The table below collects the substitution energy, change in volume per atom and distance to the site's neighbours of 13 magnesium-doped crystals, all of which were calculated with MACE-MPA-0 in MACE 0.3.16.

| crystal | crystal structure | defect | substitution energy (eV) | change in volume (%) | mean distance to neighbours (Å) |
|---|---|---|---|---|---|
| SiSn | Imm2 | Mg-doped, cell of 30 atoms | 0.32 | 1.7 | 2.72 |
| SiGe | R-3m | Mg-doped, cell of 28 atoms | 0.97 | 1.7 | 2.56 |
| ScAl2Ga3As6 | P31m | Mg-doped, cell of 36 atoms | 0.34 | 1.2 | 2.59 |
| In4CuAg | I422 | Mg-doped, cell of 24 atoms | 0.01 | 0.9 | 2.93 |
| Cu2AuAsS4 | P-42m | Mg-doped, cell of 32 atoms | -2.69 | 0.8 | 2.46 |
| Ti2PbC | P6_3/mmc | Mg-doped, cell of 32 atoms | 1.97 | 0.7 | 2.28 |
| YSc3AlN5 | Cm | Mg-doped, cell of 30 atoms | 2.45 | 0.5 | 2.34 |
| Sc3InN4 | Pmm2 | Mg-doped, +2% biaxial strain in the (001) plane, cell of 32 atoms | 2.55 | -0.2 | 2.23 |
| ScNi2 | cubic Laves | Mg-doped, cell of 24 atoms | 0.57 | -0.4 | 2.88 |
| HfN | rock salt | Mg-doped, cell of 54 atoms | 0.87 | -0.4 | 2.23 |
| GaIn5N6 | P31m | Mg-doped, cell of 36 atoms | -1.41 | -0.6 | 2.16 |
| In3Sb2As | P3m1 | Mg-doped, cell of 24 atoms | -0.29 | -0.9 | 2.74 |
| InN | wurtzite | Mg-doped, cell of 36 atoms | -1.35 | -0.9 | 2.14 |

For the crystals considered here, knowing the change in volume per atom says little about the substitution energy, as no consistent relation between them can be seen. The mean substitution energy is 1.48 eV among the 4 crystals that contain scandium and -0.18 eV among those that do not.

The defects considered here are neutral, and their energies refer to atoms exchanged with the pure elements.